Table of change in volume per atom and distance to the site's neighbours for point defects in crystals that contain tellurium

Listed are 6 point defects in crystals that contain tellurium with their change in volume per atom and distance to the site's neighbours, all computed at the PBEsol level in VASP.

```
crystal     crystal structure                                             defect  change in volume (%)  mean distance to neighbours (Å)
Cd3HgTe4                  R3m                         Bi-doped, cell of 32 atoms                   0.3                            2.823
HfCu2Te3                 C2/m                         Ag-doped, cell of 24 atoms                   1.3                            2.818
CdHgTeS                    Cm  25% Ga, +1.5% biaxial strain in the (11-20) plane                  -0.3                            2.583
MgCd2Te2Se               P3m1                         As-doped, cell of 24 atoms                  -2.2                            2.575
ZnCd2Te3                 Imm2                                           16.7% As                  -4.2                            2.501
InCuTeS                   R3m                         Ni-doped, cell of 28 atoms                  -0.7                            2.362
```

Crystals with a larger change in volume per atom mostly have a larger distance to the site's neighbours. The tendency fails for Ag-doped HfCu2Te3 compared with Bi-doped Cd3HgTe4: change in volume per atom 1.3 % against 0.3 %, yet distance to the site's neighbours 2.818 Å against 2.823 Å, so its distance to the site's neighbours is smaller despite its larger change in volume per atom. Of these crystals, Bi-doped Cd3HgTe4 has the largest distance to the site's neighbours, at 2.823 Å, and Ni-doped InCuTeS the smallest distance to the site's neighbours, at 2.362 Å.